## Formation energy and density for a set of crystals that contain tantalum

Below are formation energy and density for 8 crystals that contain tantalum, as obtained from calculations with MACE-MPA-0 in MACE 0.3.16.

```
crystal    structure  formation energy (eV/atom)  density (g/cm³)
Ta2O5           C2/c                     -3.0213            8.476
Ta2O5           Pbam                     -2.9621            6.034
TaAlGe2O6      Fm-3m                     -2.0777            6.424
Ti2TaC3         Immm                     -0.8623            8.231
TaCu3Se4       P-43m                     -0.5305            6.019
TaNb3C4         Imm2                     -0.2119            8.963
TaSi4C5         P3m1                     -0.1412            5.180
TaAlAgRu       F-43m                     -0.1001           10.946
```

Within this set, formation energy does not follow density in any clear way. The highest density in the table belongs to TaAlAgRu (10.946 g/cm³), the lowest to TaSi4C5 (5.180 g/cm³). The density of Ta2O5 (Pbam) (6.034 g/cm³) is close to that of TaCu3Se4 (6.019 g/cm³), while their formation energies are -2.9621 eV/atom and -0.5305 eV/atom.